### Volume per atom, lattice parameter c and density for crystals of space group R32 that contain nitrogen

I calculated the volume per atom, lattice parameter c and density of 6 crystals of space group R32 that contain nitrogen with MACE-MPA-0+D3(BJ), using MACE, and put the results in the table below.

| crystal | volume per atom (Å³) | c (Å) | density (g/cm³) |
|---|---|---|---|
| AlB5N6 | 9.3 | 19.023 | 2.4 |
| Al5BN6 | 9.5 | 13.405 | 3.3 |
| Al5GaN6 | 9.9 | 12.676 | 4.0 |
| ScAl5N6 | 10.2 | 12.708 | 3.6 |
| Al5InN6 | 10.6 | 13.003 | 4.4 |
| Na2NbNO6 | 13.6 | 16.178 | 3.0 |

I see a tendency for a higher density to come with a smaller lattice parameter c, with a few entries that don't follow it. It doesn't hold for every pair. For Al5InN6 I get a density of 4.4 g/cm³ and a lattice parameter c of 13.003 Å, for Al5GaN6 a density of 4.0 g/cm³ and a lattice parameter c of 12.676 Å, so Al5InN6 has the higher density but its lattice parameter c is larger. The lattice parameter c ranges from 12.676 Å for Al5GaN6 up to 19.023 Å for AlB5N6.